The electronic permittivity and static permittivity of crystals of space group Cm that contain nitrogen as calculated

I used VASP 6.6.1 with PBE to calculate the electronic permittivity and static permittivity of 12 crystals of space group Cm that contain nitrogen. The table collects the results.

| crystal | electronic relative permittivity | static relative permittivity |
|---|---|---|
| LiCNO | 2.5 | 10.0 |
| NaSiGeN3 | 4.6 | 9.4 |
| NaLiSi2Ge2N6 | 4.6 | 10.1 |
| AlB2N3 | 4.8 | 8.6 |
| AlBN2 | 5.1 | 10.8 |
| TiSiN2O | 5.4 | 15.2 |
| ScAl2GaN4 | 5.6 | 10.7 |
| YAlGaN3 | 5.8 | 13.6 |
| Ti2Si2SN4O | 6.6 | 15.4 |
| ScAlIn2N4 | 6.6 | 12.2 |
| TiSiSN2 | 7.4 | 15.8 |
| Sc2AlGaN4 | 8.8 | 64.8 |

The static permittivity ranges from 8.6 for AlB2N3 to 64.8 for Sc2AlGaN4. As a rule, the electronic permittivity and the static permittivity rise together in this table, though not in every case. I note AlB2N3 and LiCNO as one departure from the rule. The electronic permittivity of AlB2N3 (4.8) is higher than that of LiCNO (2.5), and still its static permittivity, 8.6, is lower than 10.0.